**Computed effective electron mass and band gap of crystals that contain aluminium**

The table below lists the effective electron mass and band gap of 6 crystals that contain aluminium. I calculated all values with PBE+D4 in VASP 6.6.1. The crystal structures used here had already been relaxed with PBEsol.

| crystal | electron mass (mₑ) | band gap (eV) |
|---|---|---|
| MgZnAl4O8 (F-43m) | 0.362 | 4.51 |
| MgAl4HgO8 (F-43m) | 0.297 | 2.50 |
| MgAlInO4 (R3m) | 0.309 | 2.68 |
| AlIn5AsP5 (P3m1) | 0.060 | 0.54 |
| LaAl2BiO6 (R32) | 0.323 | 2.78 |
| GaAl3N4 (Pm) | 0.278 | 3.56 |

On the whole, the effective electron mass is larger where the band gap is larger, though not in every case. The tendency does not hold for GaAl3N4 and MgAlInO4. The band gap of GaAl3N4 is 3.56 eV and that of MgAlInO4 is 2.68 eV, but the effective electron mass of GaAl3N4, 0.278 mₑ, is smaller than the 0.309 mₑ of MgAlInO4.